Calculated elastic constant C12 and volume per atom for crystals of space group P-43m

This table holds calculated values of elastic constant C12 and volume per atom for 14 crystals of space group P-43m. The calculations used SevenNet-l3i5 and were run in SevenNet.

```
crystal     C12 (GPa)  volume per atom (Å³)
Si7C            86.87                  17.9
GaIn3N4        116.93                  14.9
Zn3CdTe4        35.26                  31.2
Y3GaN4         105.20                  16.8
Ge7C            51.74                  21.0
Be3CdTe4        34.32                  26.2
Na3AsS4          1.74                  41.8
Na3CaBiSe4      20.75                  32.9
Si7Sn           54.22                  22.0
Na3NbS4          1.13                  41.3
Si7Ge           65.42                  20.8
Hf4H7O         162.33                   9.5
Zr3HfO8        494.84                  11.5
Mo3SiC4        194.13                  12.1
```

Crystals with a higher elastic constant C12 mostly have a smaller volume per atom. An exception appears between Zn3CdTe4 (elastic constant C12 35.26 GPa, volume per atom 31.2 Å³) and Be3CdTe4 (elastic constant C12 34.32 GPa, volume per atom 26.2 Å³). The elastic constant C12 is higher for Zn3CdTe4, but its volume per atom is larger. The elastic constant C12 spans from 1.13 GPa for Na3NbS4 to 494.84 GPa for Zr3HfO8. The 3 crystals that contain sodium have a mean elastic constant C12 of 7.87 GPa, the others one of 127.39 GPa.